Crystals of space group P4/nmm and their calculated lattice parameter a, bulk modulus and shear modulus

Using LDA in VASP, we obtain the lattice parameter a, bulk modulus and shear modulus of 7 crystals of space group P4/nmm. The table below lists the results. We take the mean atomic mass directly from the formula rather than from the calculations.

| crystal | mean atomic mass (u) | a (Å) | bulk modulus (GPa) | shear modulus (GPa) |
|---|---|---|---|---|
| PbClF | 87.2 | 4.0165 | 67.84 | 23.9 |
| SrClF | 47.4 | 4.0266 | 64.40 | 30.7 |
| CaClF | 31.5 | 3.7877 | 70.95 | 35.9 |
| BaClF | 63.9 | 4.3103 | 55.81 | 22.3 |
| BaLiTeF | 72.7 | 4.4138 | 43.02 | 24.3 |
| KNaTe | 63.2 | 4.8811 | 20.95 | 10.9 |
| WO3 | 58.0 | 5.3168 | 210.34 | 105.8 |

Crystals with a higher shear modulus tend to have a higher bulk modulus as well, though the relation is not strict. SrClF and PbClF go against this tendency: SrClF has the higher shear modulus (30.7 GPa against 23.9 GPa), yet its bulk modulus is lower (64.40 GPa against 67.84 GPa). Along the series CaClF 70.95 GPa, SrClF 64.40 GPa, BaClF 55.81 GPa, in which a single element descends its group, each step lowers the bulk modulus. The bulk modulus ranges from 20.95 GPa for KNaTe to 210.34 GPa for WO3.